For 13 crystals that contain oxygen, the band gaps were calculated with PBE, using GPAW. The results are collected in the table that follows. The atomic positions and cell shapes come from a prior relaxation at the PBEsol level. The mean atomic mass in the table is not a result of the calculations. It follows directly from the chemical formula.

```
crystal,mean atomic mass (u),band gap (eV)
Si3GeO8 (P-4),23.7,5.233
YAsO4 (I4_1/amd),38.0,3.937
Li8GeO6 (P6_3cm),14.9,3.712
ScInO3 (R3),41.6,3.116
Al2SnO5 (Pnma),31.6,2.616
Ti2SnPbO6 (P4/mmm),51.8,1.236
Ca12BiSb3P2O3 (Fmm2),55.5,1.021
Zn4SnO5 (I-4),46.0,0.981
W3MoO12 (P4),52.5,0.694
MgCd3Sn4O8 (P3m1),60.3,0.407
CaHf2ZnO6 (P4/mmm),55.8,0.172
ZnCuRh4O8 (F-43m),47.8,0.000
Au2IO3 (R-3m),94.8,0.000
```

Averaged over the 3 crystals that contain zinc, the band gap is 0.384 eV. For the remainder, the average is 2.197 eV. As a rule, though not without exceptions, the mean atomic mass falls as the band gap rises. The tendency does not hold everywhere. For Ca12BiSb3P2O3, the band gap is 1.021 eV, above the 0.000 eV of ZnCuRh4O8, but the mean atomic mass of Ca12BiSb3P2O3, 55.5 u, is higher than that of ZnCuRh4O8, 47.8 u. A further departure from the trend concerns Ti2SnPbO6 and Zn4SnO5. Although the band gap of Ti2SnPbO6 is larger, at 1.236 eV compared with 0.981 eV, its mean atomic mass is higher, with 51.8 u against 46.0 u for Zn4SnO5.